### Table of band gaps: crystals that contain calcium

SIESTA calculations with PBE+U gave the band gaps of the 6 crystals that contain calcium set out in the table. The crystal structures had been relaxed beforehand with LDA. The column of mean atomic mass comes from the chemical formula, not from the calculations.

```
crystal	structure	band gap (eV)	mean atomic mass (u)
Ca2LiLaTi4O12	I4/mmm	2.41	30.47
BaCaTi2O6	I-42m	2.53	36.91
Ba2Ca2HfTi3O12	P-4	2.56	43.44
BaCaHfTiO6	I-4	3.22	49.98
Ba2Ca2Hf3TiO12	P-4	3.21	56.51
BaCaHf2O6	I-42m	4.22	63.04
```

- Band gap and mean atomic mass broadly go together here: a larger band gap usually comes with a higher mean atomic mass.
- BaCaHfTiO6 goes against this: its band gap is larger than that of Ba2Ca2Hf3TiO12 (3.22 eV against 3.21 eV), yet its mean atomic mass is lower (49.98 u against 56.51 u).
- The largest band gap in the table belongs to BaCaHf2O6 (4.22 eV), and the smallest to Ca2LiLaTi4O12 (2.41 eV).